The table lists the Poisson's ratio and lattice parameter c of 7 crystals of space group P2/m that contain oxygen. We calculate all values with PBE in the unnamed code.

| crystal | Poisson's ratio | c (Å) |
|---|---|---|
| Ca4SnPbO8 | 0.280 | 9.882 |
| Si3SnO8 | 0.241 | 8.853 |
| Mg3HgO4 | 0.315 | 10.572 |
| Hf3GeO8 | 0.287 | 9.566 |
| Zr3GeO8 | 0.293 | 9.605 |
| Ti3GeO8 | 0.270 | 9.230 |
| HfSi3O8 | 0.241 | 8.894 |

As a rule, the table shows a higher Poisson's ratio for crystals whose lattice parameter c is larger. The trend breaks for Ca4SnPbO8 and Hf3GeO8. Although the lattice parameter c of Ca4SnPbO8 is larger (9.882 Å, compared with 9.566 Å for Hf3GeO8), the Poisson's ratio of Ca4SnPbO8 is lower (0.280, compared with 0.287). Along Ti3GeO8 0.270, Zr3GeO8 0.293, Hf3GeO8 0.287, where each step swaps one element for the next member of its group, the Poisson's ratio shows no consistent trend.